Band gaps for a set of crystals that contain gallium

Here we collect calculated band gaps for 8 crystals that contain gallium. The calculations used GLLB-SC and were run in GPAW. Structural relaxation was done beforehand with PBEsol. The mean atomic mass is included for reference. It is fixed by the formula, not computed.

| crystal | structure | mean atomic mass (u) | band gap (eV) |
|---|---|---|---|
| GaAgO2 | P6_3/mmc | 52.4 | 1.7 |
| Al5GaAs6 | Pmm2 | 54.5 | 2.5 |
| ZnGa2Te4 | I-4 | 102.2 | 1.6 |
| GaBO3 | R-3c | 25.7 | 6.7 |
| Ga3AsP2 | Cc | 57.7 | 2.3 |
| Al2Ga2SbAsP2 | Cm | 56.5 | 1.1 |
| Ga3As2P | Cm | 65.0 | 1.6 |
| AlGa3O6 | Cm | 33.2 | 5.2 |

Crystals with a larger band gap mostly have a lower mean atomic mass, though this is a tendency and not a strict rule. Compare ZnGa2Te4 with Al2Ga2SbAsP2. Although ZnGa2Te4 has the larger band gap (1.6 eV versus 1.1 eV), its mean atomic mass of 102.2 u is higher than the 56.5 u of Al2Ga2SbAsP2.